For 13 crystals that contain calcium, the minimum optical phonon frequency and maximum zone-centre phonon frequency without LO shift were computed with SevenNet-0, using SevenNet. The results are given in the table.

```json
[
  {"crystal": "CaMoPb2O6 (Fm-3m)", "min. optical phonon at Γ (cm⁻¹)": -194.77, "max. phonon at Γ, no LO shift (cm⁻¹)": 792.21},
  {"crystal": "Ca2SbPSe6 (Fm-3m)", "min. optical phonon at Γ (cm⁻¹)": -147.96, "max. phonon at Γ, no LO shift (cm⁻¹)": 253.47},
  {"crystal": "Ca3Ru2O7 (I4/mmm)", "min. optical phonon at Γ (cm⁻¹)": -144.97, "max. phonon at Γ, no LO shift (cm⁻¹)": 639.45},
  {"crystal": "SrCaTa2O6 (P4/mmm)", "min. optical phonon at Γ (cm⁻¹)": -81.80, "max. phonon at Γ, no LO shift (cm⁻¹)": 657.37},
  {"crystal": "SrCaNbSnO6 (P4mm)", "min. optical phonon at Γ (cm⁻¹)": -76.21, "max. phonon at Γ, no LO shift (cm⁻¹)": 632.63},
  {"crystal": "Ca2FeSbO6 (P4/mmm)", "min. optical phonon at Γ (cm⁻¹)": -65.42, "max. phonon at Γ, no LO shift (cm⁻¹)": 748.89},
  {"crystal": "RbCaBr3 (cubic perovskite)", "min. optical phonon at Γ (cm⁻¹)": 23.47, "max. phonon at Γ, no LO shift (cm⁻¹)": 188.44},
  {"crystal": "Ba2SrCaAg4Bi4 (C2/m)", "min. optical phonon at Γ (cm⁻¹)": 28.97, "max. phonon at Γ, no LO shift (cm⁻¹)": 121.45},
  {"crystal": "CaZnCd2O4 (Pm)", "min. optical phonon at Γ (cm⁻¹)": 64.65, "max. phonon at Γ, no LO shift (cm⁻¹)": 475.89},
  {"crystal": "Ca2YRuO6 (C2/m)", "min. optical phonon at Γ (cm⁻¹)": 68.93, "max. phonon at Γ, no LO shift (cm⁻¹)": 696.60},
  {"crystal": "Ca2TeO5 (C2/c)", "min. optical phonon at Γ (cm⁻¹)": 75.43, "max. phonon at Γ, no LO shift (cm⁻¹)": 686.13},
  {"crystal": "Ca3AsN (Pm-3m)", "min. optical phonon at Γ (cm⁻¹)": 78.92, "max. phonon at Γ, no LO shift (cm⁻¹)": 313.79},
  {"crystal": "Ca2ZnCl2O2 (I4/mmm)", "min. optical phonon at Γ (cm⁻¹)": 96.50, "max. phonon at Γ, no LO shift (cm⁻¹)": 581.83}
]
```

In this table there is no clear relation between the maximum zone-centre phonon frequency without LO shift and the minimum optical phonon frequency. The minimum optical phonon frequency ranges from -194.77 cm⁻¹ for CaMoPb2O6 to 96.50 cm⁻¹ for Ca2ZnCl2O2.

In the phonon table, negative frequencies are the usual way of writing imaginary ones. An imaginary frequency means the structure is not stable in this form.